# Maximum shift of a host atom, defect formation energy and outward shift of the neighbours of tin vacancies in crystals that contain tin

Below are 6 tin vacancies in crystals that contain tin, each with its maximum shift of a host atom, defect formation energy and outward shift of the neighbours as calculated with PET-OMAD-S in UPET 0.3.1.

| crystal | crystal structure | defect | max. shift of a host atom (Å) | defect formation energy (eV) | mean outward shift of neighbours (Å) |
|---|---|---|---|---|---|
| Pd9Sn2Bi | P4/mmm | Sn vacancy, cell of 23 atoms | 0.1 | 3.355 | -0.028 |
| Si2GeSn | Pmm2 | Sn vacancy, +2% biaxial strain in the (001) plane, cell of 31 atoms | 0.6 | 2.406 | -0.472 |
| Sn2PbTe2Se | P3m1 | Sn vacancy (next to 6 Te), cell of 23 atoms | 0.2 | 1.006 | -0.047 |
| GeSn4Te4Se | R3m | Sn vacancy (site 3 of 4), cell of 29 atoms | 0.2 | 0.621 | -0.036 |
| Ge2Sn | P3m1 | Sn vacancy (site 1 of 2), cell of 23 atoms | 0.6 | 2.260 | -0.538 |
| Sn | diamond | Sn vacancy, cell of 31 atoms | 0.7 | 1.506 | -0.651 |

Crystals with a larger maximum shift of a host atom mostly have a smaller outward shift of the neighbours. The outward shift of the neighbours ranges from -0.651 Å for the Sn vacancy in Sn up to -0.028 Å for the Sn vacancy in Pd9Sn2Bi.